Maximum shift of a host atom, density of states near the Fermi level and defect formation energy in point defects in crystals that contain ruthenium

Calculations with r2SCAN in the unnamed plane-wave code provide the maximum shift of a host atom, density of states near the Fermi level and defect formation energy of the 11 point defects in crystals that contain ruthenium compiled below.

```
crystal      crystal structure                                             defect  max. shift of a host atom (Å)  DOS within 0.4 eV of the Fermi level (states/eV per atom)  defect formation energy (eV)
ThRu2B2                   Fddd                   B interstitial, cell of 31 atoms                           0.86                                                       0.37                           1.6
ThRu3B2                 P6/mmm                 Ru-on-B antisite, cell of 36 atoms                           0.50                                                       0.58                           4.1
RuMo2N3                 Cmc2_1         Mo vacancy (site 2 of 2), cell of 35 atoms                           0.23                                                       0.48                           1.0
Al3NiRu                   I4mm                       Ru vacancy, cell of 24 atoms                           0.17                                                       0.35                           2.4
Al6Co3NiRu2               Pmmm  Al-on-Co antisite (site 1 of 2), cell of 24 atoms                           0.14                                                       0.29                           0.8
Mg2Ga3Ru                  R-3m                       Mg vacancy, cell of 23 atoms                           0.12                                                       0.39                           1.3
RuSi                 CsCl type                       Ru vacancy, cell of 31 atoms                           0.11                                                       0.19                           2.2
Al3Rh2Ru                P4/mmm                   H interstitial, cell of 25 atoms                           0.11                                                       0.21                           0.5
RuO2                    rutile                        O vacancy, cell of 23 atoms                           0.08                                                       0.61                           2.2
Nb3Ru                   P4/mmm                       Ru vacancy, cell of 31 atoms                           0.05                                                       0.67                           3.6
LiZn2Ru                Heusler                Ru-on-Li antisite, cell of 32 atoms                           0.04                                                       0.56                           0.7
```

The maximum shift of a host atom ranges from 0.04 Å for the Ru-on-Li antisite in LiZn2Ru to 0.86 Å for the B interstitial in ThRu2B2. The density of states near the Fermi level shows no systematic dependence on the maximum shift of a host atom among these crystals.